**Density of states near the Fermi level and Fermi velocity of crystals that contain vanadium**

The density of states near the Fermi level and Fermi velocity shown here for 15 crystals that contain vanadium were obtained by calculation, with PBEsol as the method and GPAW as the program. The mean atomic mass in the table is taken from the formula rather than from the calculations.

```json
[
  {"crystal": "VSe", "structure": "rock salt", "mean atomic mass (u)": 64.96, "DOS within 0.2 eV of the Fermi level (states/eV per atom)": 1.5, "mean Fermi velocity (×10⁵ m/s)": 2.03},
  {"crystal": "V3Ru", "structure": "Fm-3m", "mean atomic mass (u)": 63.47, "DOS within 0.2 eV of the Fermi level (states/eV per atom)": 0.6, "mean Fermi velocity (×10⁵ m/s)": 4.88},
  {"crystal": "ScV", "structure": "CsCl type", "mean atomic mass (u)": 47.95, "DOS within 0.2 eV of the Fermi level (states/eV per atom)": 1.2, "mean Fermi velocity (×10⁵ m/s)": 2.77},
  {"crystal": "Hf2VRh", "structure": "P4/mmm", "mean atomic mass (u)": 127.71, "DOS within 0.2 eV of the Fermi level (states/eV per atom)": 1.1, "mean Fermi velocity (×10⁵ m/s)": 3.18},
  {"crystal": "NbVN", "structure": "P3m1", "mean atomic mass (u)": 52.62, "DOS within 0.2 eV of the Fermi level (states/eV per atom)": 0.5, "mean Fermi velocity (×10⁵ m/s)": 4.61},
  {"crystal": "Ta2VOs", "structure": "Heusler", "mean atomic mass (u)": 150.77, "DOS within 0.2 eV of the Fermi level (states/eV per atom)": 0.6, "mean Fermi velocity (×10⁵ m/s)": 4.72},
  {"crystal": "VCrAs2", "structure": "P-3m1", "mean atomic mass (u)": 63.20, "DOS within 0.2 eV of the Fermi level (states/eV per atom)": 0.7, "mean Fermi velocity (×10⁵ m/s)": 2.52},
  {"crystal": "VAuGeC", "structure": "R3m", "mean atomic mass (u)": 83.14, "DOS within 0.2 eV of the Fermi level (states/eV per atom)": 0.8, "mean Fermi velocity (×10⁵ m/s)": 2.81},
  {"crystal": "V2MnNi", "structure": "P4/mmm", "mean atomic mass (u)": 53.88, "DOS within 0.2 eV of the Fermi level (states/eV per atom)": 1.3, "mean Fermi velocity (×10⁵ m/s)": 2.34},
  {"crystal": "VAlFeCo", "structure": "F-43m", "mean atomic mass (u)": 48.18, "DOS within 0.2 eV of the Fermi level (states/eV per atom)": 0.8, "mean Fermi velocity (×10⁵ m/s)": 1.68},
  {"crystal": "V2MnSi", "structure": "Heusler", "mean atomic mass (u)": 46.23, "DOS within 0.2 eV of the Fermi level (states/eV per atom)": 1.4, "mean Fermi velocity (×10⁵ m/s)": 2.39},
  {"crystal": "V2GeSn", "structure": "R3m", "mean atomic mass (u)": 73.31, "DOS within 0.2 eV of the Fermi level (states/eV per atom)": 0.9, "mean Fermi velocity (×10⁵ m/s)": 2.97},
  {"crystal": "V3Cu", "structure": "Cu3Au type", "mean atomic mass (u)": 54.09, "DOS within 0.2 eV of the Fermi level (states/eV per atom)": 1.6, "mean Fermi velocity (×10⁵ m/s)": 2.39},
  {"crystal": "VCo2Pb", "structure": "Heusler", "mean atomic mass (u)": 94.00, "DOS within 0.2 eV of the Fermi level (states/eV per atom)": 1.1, "mean Fermi velocity (×10⁵ m/s)": 1.43},
  {"crystal": "HfVCN", "structure": "R3m", "mean atomic mass (u)": 63.86, "DOS within 0.2 eV of the Fermi level (states/eV per atom)": 0.4, "mean Fermi velocity (×10⁵ m/s)": 4.09}
]
```

There is an inverse tendency here: a higher density of states near the Fermi level usually comes with a lower Fermi velocity. ScV does not fit this tendency: its density of states near the Fermi level is higher than that of VAlFeCo (1.2 states/eV per atom against 0.8 states/eV per atom), yet its Fermi velocity is higher (2.77 ×10⁵ m/s against 1.68 ×10⁵ m/s).

V3Cu and VCo2Pb also fail to follow the pattern. The values 1.6 states/eV per atom and 1.1 states/eV per atom give V3Cu the higher density of states near the Fermi level, but V3Cu reaches a Fermi velocity of 2.39 ×10⁵ m/s, which is higher than the 1.43 ×10⁵ m/s of VCo2Pb. The Fermi velocity spans from 1.43 ×10⁵ m/s for VCo2Pb up to 4.88 ×10⁵ m/s for V3Ru.